**Crystals of space group I-42m: band gap and density**

This entry collects band gap and density for 20 crystals of space group I-42m. None of the values is measured: I calculated all of them in SIESTA 5.4.2 with WC.

```
crystal,band gap (eV),density (g/cm³)
NaAg2SbS4,0.5,4.05
NiCu2SnS4,0.0,4.80
Rb3TaO8,3.1,4.81
SrCaZr2O6,3.7,5.04
TiCu2HgS4,0.5,5.25
MgZn2CdO4,0.9,5.33
NaScRu2O6,0.0,5.55
Cu2HgSnS4,0.0,5.62
BaSrZr2O6,3.4,5.87
RbScRu2O6,0.0,6.18
ZnAu2SiS4,0.5,6.25
Cu2HgSiSe4,0.0,6.26
Cu2HgSnSe4,0.0,6.36
ZnAu2SnS4,0.0,6.48
In2HgTe4,0.3,6.48
SrZr2PbO6,3.3,6.84
HfZnAu2S4,1.1,7.20
NaLaPb2O6,0.0,7.53
Hf2TiNbO8,0.2,8.16
Hf2TiSnO8,1.9,8.25
```

Between density and band gap there is no evident link in these data. Averaged over the 3 crystals that contain hafnium, the density comes to 7.87 g/cm³, against 5.81 g/cm³ for the rest. The density hardly differs between NiCu2SnS4 (4.80 g/cm³) and Rb3TaO8 (4.81 g/cm³), yet the band gap does: 0.0 eV against 3.1 eV. I find the highest density for Hf2TiSnO8 and the lowest for NaAg2SbS4, at 8.25 g/cm³ and 4.05 g/cm³ respectively.